Crystals that contain germanium, calculated band gaps

This table gives 7 crystals that contain germanium with their band gaps, calculated in VASP with RPBE+D3. Geometries come from an earlier relaxation with PBE. Mean atomic mass is not a calculated result. It follows from the formula.

| crystal | structure | band gap (eV) | mean atomic mass (u) |
|---|---|---|---|
| Si2GeN4 | P2_1/m | 3.44 | 26.40 |
| Mg2GeSnO6 | R3 | 3.08 | 33.59 |
| Si2GeSnO8 | Cmmm | 2.24 | 31.29 |
| ZnGeO3 | R-3 | 2.18 | 37.20 |
| Ge5Pb | C2/m | 0.00 | 95.06 |
| SiGeSn2 | C2/m | 0.00 | 84.53 |
| LaAlGe | I4_1md | 0.00 | 79.51 |

Mean atomic mass tends to be lower where band gap is larger. One exception: the band gap of Mg2GeSnO6 is larger than that of Si2GeSnO8, 3.08 eV against 2.24 eV, yet its mean atomic mass, 33.59 u, is higher than 31.29 u.